We ran PBEsol in GPAW on 7 point defects in crystals that contain lithium. What came out is the maximum atomic spin moment, gap between filled and empty levels and distance to the site's neighbours you see in the table.

| crystal | crystal structure | defect | max. spin moment of an atom (μB) | gap between filled and empty levels (eV) | mean distance to neighbours (Å) |
|---|---|---|---|---|---|
| SrLi4Se2Br2 | P4/mmm | Sb-doped, cell of 36 atoms | 0.27 | 0.298 | 2.7831 |
| LiCl | R-3m | 3.7% S, +1% biaxial strain in the (111) plane | 0.40 | 0.133 | 2.5556 |
| LiPt2S3 | R-3m | 25% Co | 0.92 | 0.000 | 2.1992 |
| SrLi3GaTe4 | P-43m | Hg-doped, cell of 36 atoms | 0.05 | 0.000 | 2.8427 |
| Li4PbSe2I2 | P4/mmm | 12.5% Sb | 0.19 | 0.086 | 2.6711 |
| Li6MgCl8 | Fm-3m | Co-doped, cell of 30 atoms | 1.77 | 1.243 | 2.4780 |
| LiIn2CuSe4 | I-4 | 12.5% Ti | 0.60 | 0.000 | 2.4596 |

For the maximum atomic spin moment, the two ends are Co-doped Li6MgCl8 at 1.77 μB and Hg-doped SrLi3GaTe4 at 0.05 μB. Put the maximum atomic spin moment next to the distance to the site's neighbours. Mostly, when one goes up, the other goes down. But look at Sb-doped SrLi4Se2Br2 and Li4PbSe2I2 with 12.5% Sb. Sb-doped SrLi4Se2Br2 has the larger maximum atomic spin moment, 0.27 μB against 0.19 μB. Yet its distance to the site's neighbours is larger: 2.7831 Å against 2.6711 Å.